## Calculated distance to the site's neighbours, gap between filled and empty levels, change in volume per atom and maximum atomic spin moment of phosphorus-doped crystals that contain oxygen

The table lists the distance to the site's neighbours, gap between filled and empty levels, change in volume per atom and maximum atomic spin moment of 8 phosphorus-doped crystals that contain oxygen. All values were calculated with r2SCAN in the unnamed plane-wave code.

\begin{tabular}{lrrrrrr}
\hline
crystal & crystal structure & defect & mean distance to neighbours (Å) & gap between filled and empty levels (eV) & change in volume (\%) & max. spin moment of an atom (μB) \\
\hline
LiTaO3 & R3c & P-doped, cell of 40 atoms & 2.4241 & 1.20 & 4.22 & 0.43 \\
BiVO4 & I4\_1/amd & P-doped, cell of 36 atoms & 2.2211 & 1.07 & 6.21 & 0.43 \\
Sc2Ge2O7 & C2/m & P-doped, cell of 33 atoms & 2.1434 & 1.31 & 3.78 & 0.39 \\
TaGaO4 & P2/c & P-doped, cell of 24 atoms & 2.1416 & 0.49 & 5.95 & 0.14 \\
LuVO4 & I4\_1/amd & P-doped, cell of 36 atoms & 2.1109 & 0.70 & 3.25 & 0.36 \\
BeO & P4\_2/mnm & P-doped, cell of 32 atoms & 2.0013 & 1.23 & 6.86 & 0.31 \\
AlHO2 & Pa-3 & P-doped, cell of 32 atoms & 1.7700 & 1.53 & 14.02 & 0.18 \\
Ag3SeNO3 & R3c & P-doped, cell of 32 atoms & 1.5758 & 0.00 & -2.48 & 0.23 \\
\hline
\end{tabular}

Among these crystals, P-doped LiTaO3 has the largest distance to the site's neighbours (2.4241 Å) and P-doped Ag3SeNO3 the smallest distance to the site's neighbours (1.5758 Å). Where the distance to the site's neighbours is larger, the maximum atomic spin moment is mostly larger too. Compare P-doped TaGaO4 with P-doped BeO. With 2.1416 Å against 2.0013 Å, P-doped TaGaO4 has the larger distance to the site's neighbours. Its maximum atomic spin moment, however, is smaller, at 0.14 μB against 0.31 μB. With 2.1416 Å and 2.1109 Å, P-doped TaGaO4 and P-doped LuVO4 have almost equal distances to the site's neighbours. Their maximum atomic spin moments, 0.14 μB and 0.36 μB, are clearly apart.